### Calculated Young's modulus, minimum optical phonon frequency and mean nearest-neighbour distance for crystals of three elements

In this example, UPET and PET-OMat-S+D3(BJ) were used to calculate the Young's modulus, minimum optical phonon frequency and mean nearest-neighbour distance for 8 crystals of three elements, and the results are collected in the table below.

| crystal | structure | Young's modulus (GPa) | min. optical phonon at Γ (cm⁻¹) | mean nearest-neighbour distance (Å) |
|---|---|---|---|---|
| Al2AsP | Pm | 108.78 | 65.45 | 2.389 |
| NbRuP | half-Heusler | 196.91 | 259.65 | 2.512 |
| NiICl | R3m | 59.04 | 111.07 | 2.526 |
| ScTaCl8 | P2 | 16.37 | 44.30 | 2.342 |
| YSc4N5 | C2/m | 354.22 | 181.64 | 2.224 |
| BiSbI6 | R3 | 17.63 | 35.01 | 3.039 |
| Al5B2P7 | Imm2 | 149.92 | 87.75 | 2.171 |
| CdSCl | P2_1/m | 39.48 | 53.53 | 2.514 |

The highest minimum optical phonon frequency belongs to NbRuP, at 259.65 cm⁻¹. At the other end sits BiSbI6, whose minimum optical phonon frequency of 35.01 cm⁻¹ is the lowest in the table. One trend stands out: when the minimum optical phonon frequency is higher, the Young's modulus is in most cases higher too. Exceptions do occur, such as NbRuP compared with YSc4N5. With 259.65 cm⁻¹ against 181.64 cm⁻¹, NbRuP has the higher minimum optical phonon frequency, but its Young's modulus (196.91 GPa) is lower than that of YSc4N5 (354.22 GPa).